Calculations with r2SCAN in VASP 6.6.1 provided the density and volume per atom of the 11 crystals of space group P6_322 in the table. The mean atomic mass is not a calculated result but follows directly from the chemical formula.

| crystal | mean atomic mass (u) | density (g/cm³) | volume per atom (Å³) |
|---|---|---|---|
| Hf3CN2 | 96 | 13.46 | 11.8 |
| MgNi2Te3 | 87 | 6.96 | 20.9 |
| Cu5Mo | 69 | 9.28 | 12.3 |
| NbCu5 | 68 | 8.93 | 12.7 |
| Ti3VWSi3 | 58 | 6.54 | 14.7 |
| TaAl5 | 53 | 5.49 | 15.9 |
| SnO2 | 50 | 3.44 | 24.3 |
| Ni3N | 48 | 8.19 | 9.6 |
| LiTaO3 | 47 | 7.99 | 9.8 |
| Al5Mo | 38 | 4.23 | 15.1 |
| NbAl5 | 38 | 3.95 | 16.0 |

The volume per atom tends to decrease as the density increases: crystals whose density is higher mostly have a smaller volume per atom. An exception is MgNi2Te3: its density is higher than that of Al5Mo (6.96 g/cm³ against 4.23 g/cm³), yet its volume per atom is larger (20.9 Å³ against 15.1 Å³). Although the volume per atom of MgNi2Te3 exceeds that of Al5Mo, its density is higher. This follows from the heavier atoms of MgNi2Te3, with a mean atomic mass of 87 u against 38 u. SnO2 has the largest volume per atom of all entries, 24.3 Å³, while Ni3N has the smallest volume per atom, 9.6 Å³.